### Poisson's ratio, longitudinal speed of sound, basal-plane phonon-limited resistivity at 300 K and elastic constant C13 across crystals that contain nitrogen

For 11 crystals that contain nitrogen I calculated the Poisson's ratio, longitudinal speed of sound, basal-plane phonon-limited resistivity at 300 K and elastic constant C13 with PBEsol, using the unnamed plane-wave code, and collected the results in the table below.

| crystal | structure | Poisson's ratio | longitudinal speed of sound (km/s) | basal-plane phonon-limited resistivity at 300 K (μΩ cm) | C13 (GPa) |
|---|---|---|---|---|---|
| TaWN | P3m1 | 0.3503 | 5.242 | 41 | 286.78 |
| Ga2InAsN2 | P3m1 | 0.3169 | 5.273 | 32 | 69.30 |
| Hf2AlN | P6_3/mmc | 0.2158 | 5.441 | 17 | 102.41 |
| ZrHf3N4 | I4/mmm | 0.2567 | 6.367 | 11 | 115.07 |
| ZrHf3N4 | P-6m2 | 0.2396 | 6.418 | 27 | 134.85 |
| Nb2WCN2 | P-6m2 | 0.2465 | 7.587 | 26 | 161.42 |
| HfNb2VN4 | P-6m2 | 0.2559 | 7.667 | 21 | 173.99 |
| Zr3C2N | P-3m1 | 0.2016 | 8.414 | 10 | 131.35 |
| Nb2Mo3N5 | P-6m2 | 0.2654 | 8.425 | 43 | 214.56 |
| TiNb4CN4 | P3m1 | 0.2503 | 8.556 | 23 | 125.55 |
| Ti4CN3 | I4/mmm | 0.2126 | 10.267 | 12 | 127.75 |

As a rough rule, crystals with a higher basal-plane phonon-limited resistivity at 300 K here also tend to have a higher Poisson's ratio, though not in every case. ZrHf3N4 (P-6m2) and ZrHf3N4 (I4/mmm) go against the trend. The basal-plane phonon-limited resistivity at 300 K is higher for ZrHf3N4 (P-6m2) (27 μΩ cm versus 11 μΩ cm), but the Poisson's ratio of ZrHf3N4 (P-6m2) (0.2396) is lower than that of ZrHf3N4 (I4/mmm) (0.2567). Of all the entries, Zr3C2N has the lowest Poisson's ratio (0.2016), while TaWN has the highest (0.3503). The 4 crystals that contain carbon have a mean Poisson's ratio of 0.2278, and the rest have a mean of 0.2715. A word of caution: this kind of calculation says nothing about whether each crystal can actually be made, and some are known only on paper.